**Calculated minimum direct gap, surface energy and ionisation energy of films that contain nitrogen**

The following table gives minimum direct gap, surface energy and ionisation energy for each of 8 films that contain nitrogen, as calculated at the PBE level in Quantum ESPRESSO.

| crystal | crystal structure | film | minimum direct gap (eV) | surface energy (J/m²) | ionisation energy (eV) |
|---|---|---|---|---|---|
| Ga2InN3(010) | Cm | 15.0 Å | 0.7 | 1.400 | 5.24 |
| La4Se3N2(100) | Pnnm | 14.4 Å | 0.5 | 0.952 | 3.24 |
| LiSi2N3(110) | Cmc2_1 | 9.2 Å | 3.8 | 1.625 | 5.52 |
| MgGeN2(100) | Pna2_1 | 13.9 Å | 1.4 | 1.592 | 4.83 |
| Ca2HN(11-20) | P-3m1 | 3.5 Å | 0.3 | 0.638 | 1.54 |
| AlGa5N6(10-10) | P31m | 14.4 Å | 2.0 | 1.647 | 5.90 |
| ZnSiN2(11-20) | R3m | 9.2 Å | 1.2 | 0.925 | 5.42 |
| Al2Ga2PN3(110) | Fmm2 | 4.8 Å | 1.1 | 1.665 | 4.67 |

Of all entries, Ca2HN(11-20) shows the smallest minimum direct gap, 0.3 eV, and LiSi2N3(110) the largest, 3.8 eV. The minimum direct gap and the ionisation energy tend to rise together: a larger minimum direct gap usually comes with a higher ionisation energy. Against this trend, LiSi2N3(110) has a larger minimum direct gap than AlGa5N6(10-10) (3.8 eV versus 2.0 eV), and still the ionisation energy of LiSi2N3(110) is lower: 5.52 eV against 5.90 eV.